Calculated effective hole mass and band gap of crystals of four elements

The table lists the effective hole mass and band gap of 6 crystals of four elements, calculated with PBE in CP2K 2026.2. Before these calculations, the crystal structures were relaxed with PBEsol.

```
crystal      structure  hole mass (mₑ)  band gap (eV)
LiTa2CuO6          R-3            2.41          0.956
KNaTeO3             P3            1.80          3.426
ZrHf2Si3N8          P1            1.47          2.701
Zr2HfSnO8        P-4m2            1.40          2.529
Mg3ZnSi4N8          P1            1.19          3.795
Sn2Pb4P2O13       Imm2            0.87          0.829
```

The values showed no evident connection between effective hole mass and band gap. For effective hole mass, the extremes were LiTa2CuO6 at 2.41 mₑ and Sn2Pb4P2O13 at 0.87 mₑ.